We calculated the effective electron mass and band gap of 17 crystals that contain scandium with PBEsol, using SIESTA. The results are shown in the table below. These calculations did not relax the structures themselves. The structures had already been relaxed with PBE. Calculations like these cannot show whether all of the crystals can be made, and some of them have so far existed only on paper.

| crystal | structure | electron mass (mₑ) | band gap (eV) |
|---|---|---|---|
| CaSc2S4 | spinel | 0.612 | 1.9 |
| Sc4GaN5 | R-3m | 0.299 | 0.3 |
| ScTaO4 | P2_1/c | 1.361 | 3.6 |
| ScGaSnO5 | P2/m | 0.343 | 1.9 |
| LuScAl2O6 | R3 | 3.106 | 4.5 |
| ScAlO3 | cubic perovskite | 0.610 | 1.4 |
| Sc2InN3 | P-3m1 | 0.336 | 0.4 |
| LaScAl2O6 | P-3m1 | 0.405 | 3.4 |
| YScAl2Ga4N8 | I-4m2 | 0.229 | 1.7 |
| ScAlGaInO6 | Cm | 0.324 | 2.6 |
| Sc2Si2O7 | C2/m | 1.957 | 4.2 |
| YScInN3 | Imm2 | 0.380 | 1.1 |
| ScZnInO4 | R3m | 0.248 | 1.8 |
| LaScSi2O7 | C2 | 2.148 | 4.5 |
| LuScTa2O8 | P2 | 1.868 | 3.9 |
| ScGaSi2O7 | C2 | 0.595 | 3.9 |
| ScIn3O6 | P-3m1 | 0.216 | 1.0 |

The crystal with the largest effective electron mass is LuScAl2O6 (3.106 mₑ), and the one with the smallest effective electron mass is ScIn3O6 (0.216 mₑ). Comparing any two crystals in the table, the one with the larger band gap will usually have the larger effective electron mass too. This is a general pattern rather than a rule without exceptions. ScAlGaInO6 does not follow this pattern. Its band gap of 2.6 eV is larger than the 1.4 eV of ScAlO3, yet its effective electron mass, 0.324 mₑ, is smaller than that of ScAlO3 (0.610 mₑ). Let us look at one more case that does not follow the pattern. For YScAl2Ga4N8 the band gap is 1.7 eV and for Sc2InN3 it is 0.4 eV, so YScAl2Ga4N8 has the larger band gap. Even so, its effective electron mass of 0.229 mₑ is smaller than the value of 0.336 mₑ for Sc2InN3. On average, the effective electron mass is 1.567 mₑ for the 3 crystals that contain silicon and 0.738 mₑ for all the others.